Formation energy and density of crystals that contain indium: calculated values

We calculated the formation energy and density of 8 crystals that contain indium using r2SCAN as implemented in GPAW. The table below collects the values. The column of mean atomic masses derived from the formulas, not from the calculations.

```json
[
  {"crystal": "InAu3Pd", "structure": "P3m1", "formation energy (eV/atom)": -0.1168, "mean atomic mass (u)": 162.4, "density (g/cm³)": 13.51},
  {"crystal": "In4Sb2AsP", "structure": "Pm", "formation energy (eV/atom)": -0.2766, "mean atomic mass (u)": 101.1, "density (g/cm³)": 5.44},
  {"crystal": "Y2ScInN4", "structure": "I-4m2", "formation energy (eV/atom)": -1.4644, "mean atomic mass (u)": 49.2, "density (g/cm³)": 6.11},
  {"crystal": "GaInAs2", "structure": "Imma", "formation energy (eV/atom)": -0.0778, "mean atomic mass (u)": 83.6, "density (g/cm³)": 6.62},
  {"crystal": "AlInAs2", "structure": "P-3m1", "formation energy (eV/atom)": -0.1827, "mean atomic mass (u)": 72.9, "density (g/cm³)": 5.85},
  {"crystal": "In4Cu3Sn", "structure": "P4mm", "formation energy (eV/atom)": 0.1022, "mean atomic mass (u)": 96.1, "density (g/cm³)": 8.15},
  {"crystal": "AlInP2", "structure": "P-4m2", "formation energy (eV/atom)": -0.5516, "mean atomic mass (u)": 50.9, "density (g/cm³)": 3.68},
  {"crystal": "GaIn3Te2S2", "structure": "F222", "formation energy (eV/atom)": -0.3920, "mean atomic mass (u)": 91.7, "density (g/cm³)": 5.30}
]
```

- At one end of the range was InAu3Pd, with a density of 13.51 g/cm³. At the other was AlInP2, with 3.68 g/cm³.
- The density and the formation energy tended to go up together in this table.
- Not every pair followed this tendency. Y2ScInN4 had the higher density (6.11 g/cm³ against 5.44 g/cm³ for In4Sb2AsP), yet its formation energy was lower: -1.4644 eV/atom against -0.2766 eV/atom.